## Maximum atomic spin moment and degree of spin polarisation near the Fermi level for crystals that contain palladium

For 12 crystals that contain palladium I ran MS2 calculations in VASP. The table shows the resulting maximum atomic spin moment and degree of spin polarisation near the Fermi level. Before these calculations, the geometries had already been relaxed with PBEsol. The mean atomic mass column comes straight from the chemical formula, not from the calculations.

| crystal | structure | mean atomic mass (u) | max. spin moment of an atom (μB) | degree of spin polarisation (%) |
|---|---|---|---|---|
| CoPd5 | C2/m | 99 | 2.3 | 69.09 |
| Fe3CoPd2 | P3m1 | 73 | 2.9 | 61.95 |
| Co6PdPt | P4/mmm | 82 | 1.9 | 61.65 |
| Fe5Co4Pd | P4/mmm | 62 | 3.0 | 48.30 |
| MnCoNi3Pd3 | P-4m2 | 76 | 3.9 | 44.09 |
| Fe2Co2Ni3Pd | Pmm2 | 64 | 3.1 | 38.98 |
| MnFePd6 | P4/mmm | 94 | 4.0 | 26.56 |
| FeCoNiPd | Pmmm | 70 | 3.0 | 19.38 |
| FeNiPdRh | Pmmm | 81 | 3.2 | 13.28 |
| MnPd2Sb | Heusler | 97 | 4.1 | 7.96 |
| MnPd2As | Heusler | 86 | 4.0 | 5.47 |
| LiMnPd2 | Heusler | 69 | 4.0 | 1.44 |

The degree of spin polarisation near the Fermi level ranges from 1.44 % for LiMnPd2 up to 69.09 % for CoPd5. As a rough trend, the entries with a larger maximum atomic spin moment have a lower degree of spin polarisation near the Fermi level.

It doesn't hold for every pair. For MnCoNi3Pd3 I get a maximum atomic spin moment of 3.9 μB and a degree of spin polarisation near the Fermi level of 44.09 %, for FeCoNiPd a maximum atomic spin moment of 3.0 μB and a degree of spin polarisation near the Fermi level of 19.38 %, so MnCoNi3Pd3 has the larger maximum atomic spin moment but its degree of spin polarisation near the Fermi level is higher. I get a mean degree of spin polarisation near the Fermi level of 49.06 % for the 7 crystals that contain cobalt and 10.94 % for all others.